Calculated values of the volume per atom, maximum atomic spin moment and formation energy are reported for 9 crystals of space group P3m1. VASP 6.6.1 was used throughout, with PBE+U as the method. The mean atomic mass was obtained from the formula and not from the calculations.

\begin{tabular}{lrrrr}
\hline
crystal & volume per atom (Å³) & max. spin moment of an atom (μB) & formation energy (eV/atom) & mean atomic mass (u) \\
\hline
Eu3Au14Bi & 21.40 & 6.7 & -0.43 & 190.1 \\
Na3Gd3WSi4 & 23.23 & 7.0 & -0.10 & 76.1 \\
Ba5V2Cr3O14 & 14.91 & 2.9 & -2.71 & 48.7 \\
Zn4CdNi3O8 & 12.77 & 1.8 & -1.43 & 42.4 \\
LuCr3CuO8 & 11.61 & 2.7 & -2.25 & 40.2 \\
LaCr3CuO8 & 12.57 & 2.6 & -2.24 & 37.4 \\
NaYMn3O8 & 11.74 & 3.1 & -2.19 & 31.1 \\
LiYCr3O8 & 11.29 & 2.2 & -2.47 & 29.2 \\
LiYV3O8 & 11.51 & 1.0 & -2.77 & 29.0 \\
\hline
\end{tabular}

- A larger volume per atom is generally accompanied by a larger maximum atomic spin moment, although the trend is not strict.
- A deviation is observed for Zn4CdNi3O8 compared with LuCr3CuO8. Its volume per atom is larger (12.77 Å³ against 11.61 Å³), but its maximum atomic spin moment (1.8 μB) is smaller than that of LuCr3CuO8 (2.7 μB).
- A mean maximum atomic spin moment of 2.1 μB is obtained for the 3 crystals that contain yttrium, and one of 4.0 μB for the remaining crystals.